Crystals that contain nickel: Fermi velocity and maximum atomic spin moment

The table lists Fermi velocity and maximum atomic spin moment for 7 crystals that contain nickel. All values were calculated with revPBE in FLEUR MaX-R8.1. All crystal structures come from an earlier relaxation with PBEsol.

| crystal | structure | mean Fermi velocity (×10⁵ m/s) | max. spin moment of an atom (μB) |
|---|---|---|---|
| Fe2CoNi | Heusler | 2.1 | 2.765 |
| CoNiCu2 | I-4m2 | 2.2 | 1.586 |
| NiAg | CsCl type | 2.3 | 0.200 |
| Co2NiRu | P4/mmm | 2.8 | 1.350 |
| Fe2CoNi | I-4m2 | 3.0 | 2.598 |
| CoNiPt2 | I-4m2 | 3.0 | 1.887 |
| CoNiCu | I4mm | 3.3 | 1.690 |

Fe2CoNi (Heusler) has the largest maximum atomic spin moment in the table: 2.765 μB. NiAg has the smallest: 0.200 μB. The maximum atomic spin moment and the Fermi velocity show no clear relation in this table.